# Computed density of states near the Fermi level and Fermi velocity for crystals of space group R-3m that contain oxygen

All entries in the table come from PBE calculations in CP2K 2026.2 and give the density of states near the Fermi level and Fermi velocity of 9 crystals of space group R-3m that contain oxygen. All calculations used structures relaxed beforehand with PBEsol.

```json
[
  {"crystal": "NiAgO2", "DOS within 0.2 eV of the Fermi level (states/eV per atom)": 0.49, "mean Fermi velocity (×10⁵ m/s)": 2.33},
  {"crystal": "MgFeO2", "DOS within 0.2 eV of the Fermi level (states/eV per atom)": 0.42, "mean Fermi velocity (×10⁵ m/s)": 2.00},
  {"crystal": "Nb2CO", "DOS within 0.2 eV of the Fermi level (states/eV per atom)": 0.29, "mean Fermi velocity (×10⁵ m/s)": 7.38},
  {"crystal": "TaInO2", "DOS within 0.2 eV of the Fermi level (states/eV per atom)": 0.44, "mean Fermi velocity (×10⁵ m/s)": 5.98},
  {"crystal": "Ti2NO", "DOS within 0.2 eV of the Fermi level (states/eV per atom)": 0.41, "mean Fermi velocity (×10⁵ m/s)": 5.33},
  {"crystal": "NaMoO2", "DOS within 0.2 eV of the Fermi level (states/eV per atom)": 0.26, "mean Fermi velocity (×10⁵ m/s)": 6.34},
  {"crystal": "HfTiO2", "DOS within 0.2 eV of the Fermi level (states/eV per atom)": 0.63, "mean Fermi velocity (×10⁵ m/s)": 4.01},
  {"crystal": "Hf2CO", "DOS within 0.2 eV of the Fermi level (states/eV per atom)": 0.26, "mean Fermi velocity (×10⁵ m/s)": 7.26},
  {"crystal": "MnAgO2", "DOS within 0.2 eV of the Fermi level (states/eV per atom)": 0.50, "mean Fermi velocity (×10⁵ m/s)": 2.80}
]
```

Across the table, a higher Fermi velocity generally occurs with a lower density of states near the Fermi level. Compared with MgFeO2, HfTiO2 has a higher Fermi velocity (4.01 ×10⁵ m/s versus 2.00 ×10⁵ m/s) and yet a higher density of states near the Fermi level (0.63 states/eV per atom versus 0.42 states/eV per atom).